Table of electron affinity and band gap for films with (11-20) faces that contain sulfur

For each of 13 films with (11-20) faces that contain sulfur, the file records the electron affinity and band gap as calculated with rSCAN using VASP. The crystal structures had been relaxed beforehand with PBEsol, not with the method used for these calculations.

| crystal | crystal structure | film | electron affinity (eV) | band gap (eV) |
|---|---|---|---|---|
| Mg4TeS3(11-20) | P3m1 | 10.4 Å | 3.0 | 2.855 |
| CsLuS2(11-20) | P6_3/mmc | 9.9 Å | 1.7 | 2.521 |
| Zn2TeS(11-20) | P3m1 | 8.1 Å | 3.3 | 2.461 |
| TlBiS2(11-20) | R-3m | 4.1 Å | 3.1 | 2.151 |
| CaPbS2(11-20) | R-3m | 8.1 Å | 2.5 | 2.133 |
| MgPbSeS(11-20) | R3m | 8.0 Å | 3.2 | 2.129 |
| ZnHgSeS(11-20) | P3m1 | 6.1 Å | 4.3 | 1.873 |
| CdHgTeS(11-20) | – | 8 Å, Te at the surface | 4.0 | 1.750 |
| CdHgS2(11-20) | – | 8 Å, S at the surface | 4.5 | 1.706 |
| CdHgSeS(11-20) | – | 8 Å, Se at the surface | 4.4 | 1.651 |
| Cd2HgSeS2(11-20) | P3m1 | 8.4 Å | 4.5 | 1.560 |
| In2CS(11-20) | P3m1 | 3.8 Å | 4.0 | 1.307 |
| HgS(11-20) | wurtzite | 8.3 Å | 4.8 | 1.227 |

On the whole, electron affinity and band gap move in opposite directions: where the electron affinity is larger, the band gap tends to be smaller. CdHgS2(11-20) and In2CS(11-20) go against this tendency. The electron affinity of CdHgS2(11-20) is larger (4.5 eV compared with 4.0 eV), but its band gap, at 1.706 eV, is larger than the 1.307 eV of In2CS(11-20). The largest electron affinity in the table belongs to HgS(11-20) (4.8 eV), and the smallest to CsLuS2(11-20) (1.7 eV).